Calculated values of band gaps for crystals that contain sulfur

Using GPAW, HSE06@PBE calculations were carried out for 16 crystals that contain sulfur. The table holds their calculated band gaps. Before these calculations, the structures were relaxed with LDA. The mean atomic mass column followed directly from each formula and was not calculated.

\begin{tabular}{lrrr}
\hline
crystal & structure & mean atomic mass (u) & band gap (eV) \\
\hline
Na4SeSO8 & F222 & 24 & 6.027 \\
NaLi3S2 & Fd-3m & 18 & 4.404 \\
Sr2ZrHfS2O4 & I4/m & 57 & 4.069 \\
K2S & P6\_3/mmc & 37 & 3.640 \\
K2S & antifluorite & 37 & 3.557 \\
NaAg2PS4 & I-4 & 50 & 2.645 \\
K2PtS2 & Immm & 67 & 2.421 \\
NaAg3S2 & Fd-3m & 68 & 2.100 \\
Zn2HgSeS2 & Cm & 79 & 1.931 \\
MgZnCd4Se5S & Pm & 81 & 1.866 \\
RbNa5S6 & Amm2 & 33 & 1.849 \\
Cd8Se3S5 & Pm & 81 & 1.778 \\
K2SnBi2S6 & P-31m & 73 & 1.742 \\
Cd8SeS7 & P3m1 & 75 & 1.728 \\
Cd6SeS5 & P3m1 & 76 & 1.713 \\
Ge2SeS & R3m & 64 & 0.262 \\
\hline
\end{tabular}

The band gap mostly fell as the mean atomic mass rose across the table. Against this, Zn2HgSeS2 had a higher mean atomic mass than Ge2SeS (79 u and 64 u), while its band gap was larger (1.931 eV and 0.262 eV). Sr2ZrHfS2O4 and RbNa5S6 formed a further exception. Sr2ZrHfS2O4 had the higher mean atomic mass (57 u against 33 u), yet its band gap was larger (4.069 eV against 1.849 eV).